# Results for crystals of space group P4/mmm (net spin moments per atom)

What follows are calculated net spin moments per atom for 15 crystals of space group P4/mmm. I did the calculations in VASP 6.6.1 at the SCAN level. I should mention that the geometries were relaxed beforehand with PBE. Keep in mind that the mean atomic mass is not a computed result. It is fixed by the composition.

```
crystal,net moment per atom (μB),mean atomic mass (u)
BaCaMn2O6,0.602,38.3
Al2CoCu,0.150,44.1
BaSr2Ru3O9,0.416,50.7
FeCo2Ni,1.784,58.1
TiCrPb2O6,0.200,61.0
MnNi6Pt,1.091,75.3
Mn6Hg2CN,2.107,75.7
Al2CoPt,0.234,77.0
Fe2PtRu,2.136,102.0
Ni2PdPt,0.657,104.7
Co2PdPt,1.194,104.8
TiTaAg2,0.233,111.1
MnIr,0.000,123.6
MnPt,0.000,125.0
NiPt,0.673,126.9
```

Although Mn6Hg2CN and Al2CoPt are about level in mean atomic mass, at 75.7 u and 77.0 u, they are well apart in net spin moment per atom, at 2.107 μB and 0.234 μB. In this table, net spin moment per atom does not follow mean atomic mass in any consistent direction.